## Calculated effective hole mass and minimum direct gap for crystals of four elements

I calculated the effective hole mass and minimum direct gap of 8 crystals of four elements with MS2 in GPAW, and the results are in the table below. Before these calculations, the structures had been relaxed with r2SCAN. The mean atomic mass needs no calculation of this kind, since it follows from the formula of each crystal.

```json
[
  {"crystal": "Mg2GeSnO6 (Cc)", "hole mass (mₑ)": 4.6, "mean atomic mass (u)": 33.6, "minimum direct gap (eV)": 2.6},
  {"crystal": "Mg2TiGeO6 (Cc)", "hole mass (mₑ)": 3.9, "mean atomic mass (u)": 26.5, "minimum direct gap (eV)": 4.2},
  {"crystal": "LuAlGa2O6 (R3)", "hole mass (mₑ)": 2.1, "mean atomic mass (u)": 43.7, "minimum direct gap (eV)": 3.6},
  {"crystal": "BaHfAl2O6 (P4/mmm)", "hole mass (mₑ)": 1.9, "mean atomic mass (u)": 46.6, "minimum direct gap (eV)": 2.7},
  {"crystal": "Sc2GaInSe6 (R3)", "hole mass (mₑ)": 1.4, "mean atomic mass (u)": 74.8, "minimum direct gap (eV)": 1.3},
  {"crystal": "LuAlGa2S6 (R3)", "hole mass (mₑ)": 1.0, "mean atomic mass (u)": 53.4, "minimum direct gap (eV)": 1.6},
  {"crystal": "HfTiPb2O6 (P4mm)", "hole mass (mₑ)": 0.5, "mean atomic mass (u)": 73.7, "minimum direct gap (eV)": 2.8},
  {"crystal": "MgCu2GeTe4 (I-42m)", "hole mass (mₑ)": 0.1, "mean atomic mass (u)": 91.8, "minimum direct gap (eV)": 0.3}
]
```

- Looking down the columns, the crystals with the larger effective hole mass usually have the lower mean atomic mass.
- Compare Mg2GeSnO6 and Mg2TiGeO6: the effective hole mass is larger for Mg2GeSnO6 (4.6 mₑ, against 3.9 mₑ), but the mean atomic mass is higher (33.6 u, against 26.5 u).
- The 5 crystals that contain oxygen have a mean effective hole mass of 2.6 mₑ, the others one of 0.8 mₑ.